This table holds the substitution energy and gap between filled and empty levels of 7 point defects in crystals that contain caesium. The numbers come from PBE calculations run in VASP.

| crystal | crystal structure | defect | substitution energy (eV) | gap between filled and empty levels (eV) |
|---|---|---|---|---|
| CsK3Br4 | Im-3m | Cl-doped, cell of 32 atoms | −0.23 | 3.9 |
| Cs2HfCl6 | Fm-3m | S-doped, cell of 36 atoms | 3.10 | 0.0 |
| CsRbCl2 | P4/mmm | Sr-doped, +2% biaxial strain in the (001) plane, cell of 32 atoms | 1.46 | 0.0 |
| CsCdF3 | cubic perovskite | In-doped, cell of 40 atoms | 0.33 | 0.0 |
| CsKGaAgF6 | F-43m | Rb-doped, cell of 40 atoms | −0.06 | 2.3 |
| CsMgCl3 | P6_3/mmc | Rb-doped, cell of 30 atoms | 0.21 | 5.1 |
| Cs2ZnBr4 | Pnma | Te-doped, cell of 28 atoms | 2.50 | 0.5 |

The substitution energy spans from −0.23 eV for Cl-doped CsK3Br4 to 3.10 eV for S-doped Cs2HfCl6. Crystals with a larger gap between filled and empty levels tend to have a lower substitution energy. Compare Te-doped Cs2ZnBr4 (gap between filled and empty levels 0.5 eV, substitution energy 2.50 eV) with In-doped CsCdF3 (gap between filled and empty levels 0.0 eV, substitution energy 0.33 eV). Te-doped Cs2ZnBr4 has the larger gap between filled and empty levels, yet the higher substitution energy.

Each defect is neutral. Its energy counts atoms that are exchanged with the pure elements.